We start with 10 crystals of space group Pm-3n. Their density and volume per atom were calculated with PBE in VASP 6.6.1, and the table shows the results. The mean atomic mass in the table is not a calculated result. It follows directly from the chemical formula.

\begin{tabular}{lrrr}
\hline
crystal & density (g/cm³) & mean atomic mass (u) & volume per atom (Å³) \\
\hline
Zr3Nb & 7.00 & 91.6 & 21.74 \\
Zr3H & 5.89 & 68.7 & 19.35 \\
ReCl3 & 6.62 & 73.1 & 18.36 \\
Mo & 9.93 & 96.0 & 16.05 \\
ScRu3 & 9.33 & 87.0 & 15.49 \\
Al3Ru & 5.11 & 45.5 & 14.79 \\
W3O & 16.13 & 141.9 & 14.61 \\
PtRu3 & 14.17 & 124.6 & 14.60 \\
SiC & 2.60 & 20.0 & 12.83 \\
GaF3 & 5.63 & 31.7 & 9.34 \\
\hline
\end{tabular}

W3O stands out with the highest density in the table (16.13 g/cm³), while the lowest density belongs to SiC (2.60 g/cm³). If you sort the table by density, you will find that a higher density generally means a higher mean atomic mass. Not every pair follows this pattern. Compare ScRu3 and Zr3Nb: ScRu3 has the higher density, 9.33 g/cm³ to 7.00 g/cm³, and still its mean atomic mass, 87.0 u, is lower than the 91.6 u of Zr3Nb. At first sight it may seem odd that Zr3Nb is less dense than ScRu3 even though its atoms are heavier. The explanation is that they take up more room, 21.74 Å³ per atom against 15.49 Å³, and density is the mean atomic mass divided by the volume per atom.